Each row gives the calculated Young's modulus, elastic constant C12 and elastic constant C13 of one of 7 crystals of three elements (PET-OMat-S+D3(BJ), UPET 0.3.1).

```
crystal	Young's modulus (GPa)	C12 (GPa)	C13 (GPa)
Mg2PCl (R3m)	34.26	46	16
Ga5CuS8 (P-42m)	81.96	45	33
LiBS2 (I-42d)	95.62	36	60
Al6GaAs7 (I-4m2)	100.74	29	54
ZrHfS4 (P-3m1)	69.36	29	10
Ga3InAs4 (P-4m2)	83.90	27	49
ZrZnI6 (R3)	20.07	13	3
```

Where the elastic constant C13 is higher, the Young's modulus tends to be higher too. The trend fails for Mg2PCl against ZrHfS4. With the higher elastic constant C13 (16 GPa against 10 GPa), Mg2PCl has the lower Young's modulus (34.26 GPa against 69.36 GPa). The elastic constant C13 ranges from 3 GPa for ZrZnI6 to 60 GPa for LiBS2.